### Density of states near the Fermi level and work function, computed for films that contain nickel

Listed here are 12 films that contain nickel with their density of states near the Fermi level and work function. The values come from calculations with LDA, run in CP2K 2026.2. Relaxed structures served as input, obtained beforehand with PBEsol.

```json
[
  {"crystal": "NiAs(010)", "crystal structure": "Cmc2_1", "film": "16.2 Å", "DOS within 0.2 eV of the Fermi level (states/eV per atom)": 0.5, "work function (eV)": 4.9},
  {"crystal": "CoNiSiGe(001)", "crystal structure": "P2_1/m", "film": "5.8 Å", "DOS within 0.2 eV of the Fermi level (states/eV per atom)": 0.6, "work function (eV)": 4.3},
  {"crystal": "AlNi(110)", "crystal structure": "CsCl type", "film": "18.2 Å", "DOS within 0.2 eV of the Fermi level (states/eV per atom)": 0.5, "work function (eV)": 4.9},
  {"crystal": "CoNiSi4(100)", "crystal structure": "Pmmn", "film": "5.7 Å", "DOS within 0.2 eV of the Fermi level (states/eV per atom)": 0.5, "work function (eV)": 5.1},
  {"crystal": "TiNiSi4(11-20)", "crystal structure": "R-3m", "film": "5.5 Å", "DOS within 0.2 eV of the Fermi level (states/eV per atom)": 0.6, "work function (eV)": 4.8},
  {"crystal": "Al3CoNi2(010)", "crystal structure": "P2_1/m", "film": "6.0 Å", "DOS within 0.2 eV of the Fermi level (states/eV per atom)": 0.6, "work function (eV)": 4.9},
  {"crystal": "CoNiSi2(110)", "crystal structure": "Pmm2", "film": "4.3 Å", "DOS within 0.2 eV of the Fermi level (states/eV per atom)": 0.8, "work function (eV)": 5.1},
  {"crystal": "GaNi2Sb(100)", "crystal structure": "Pmn2_1", "film": "7.3 Å", "DOS within 0.2 eV of the Fermi level (states/eV per atom)": 0.7, "work function (eV)": 4.7},
  {"crystal": "ZnAl4Ni(100)", "crystal structure": "I422", "film": "9.1 Å", "DOS within 0.2 eV of the Fermi level (states/eV per atom)": 0.4, "work function (eV)": 4.2},
  {"crystal": "VNi2(010)", "crystal structure": "Immm", "film": "7.0 Å", "DOS within 0.2 eV of the Fermi level (states/eV per atom)": 1.2, "work function (eV)": 4.7},
  {"crystal": "Al2Ni(100)", "crystal structure": "C2/m", "film": "12.6 Å", "DOS within 0.2 eV of the Fermi level (states/eV per atom)": 0.5, "work function (eV)": 4.5},
  {"crystal": "Mn2CoNi(110)", "crystal structure": "P4/mmm", "film": "6.1 Å", "DOS within 0.2 eV of the Fermi level (states/eV per atom)": 1.1, "work function (eV)": 4.4}
]
```

No clear relation between work function and density of states near the Fermi level appears in this table.